For each of 14 crystals that contain tantalum, the mean nearest-neighbour distance and formation energy were calculated using PBE as implemented in VASP, and the results are collected in the following table.

| crystal | structure | mean nearest-neighbour distance (Å) | formation energy (eV/atom) |
|---|---|---|---|
| ScTaSi2O8 | I-4m2 | 1.7138 | -2.9451 |
| TaAlO4 | P-1 | 1.8568 | -2.9432 |
| TaNbSb2O10 | P1 | 1.9352 | -2.0301 |
| TaNO | C2/m | 1.9580 | -1.9179 |
| Ta5VC2N4 | Cm | 2.0546 | -0.8753 |
| Na3Ta2AgSb2O12 | R3 | 2.0767 | -1.9541 |
| Y3TaO7 | Cmmm | 2.1054 | -3.3927 |
| TaV2CN2 | P3m1 | 2.1132 | -0.7977 |
| Ta3VCrC5 | R3m | 2.1667 | -0.4277 |
| Ta2PN2Cl | Pc | 2.2233 | -0.6988 |
| TaTeO | Cmmm | 2.3194 | -1.1377 |
| TaNbCo4 | F-43m | 2.5097 | -0.1907 |
| Ta2AsP | P-6m2 | 2.5635 | -0.7382 |
| TaMoSi2Ge2 | Amm2 | 2.6937 | -0.2613 |

On the whole, the formation energy tends to be higher where the mean nearest-neighbour distance is larger. A comparison of Y3TaO7 and TaNbSb2O10 runs against this tendency. Y3TaO7 has the larger mean nearest-neighbour distance of the two (2.1054 Å against 1.9352 Å), while its formation energy (-3.3927 eV/atom) is lower than that of TaNbSb2O10 (-2.0301 eV/atom).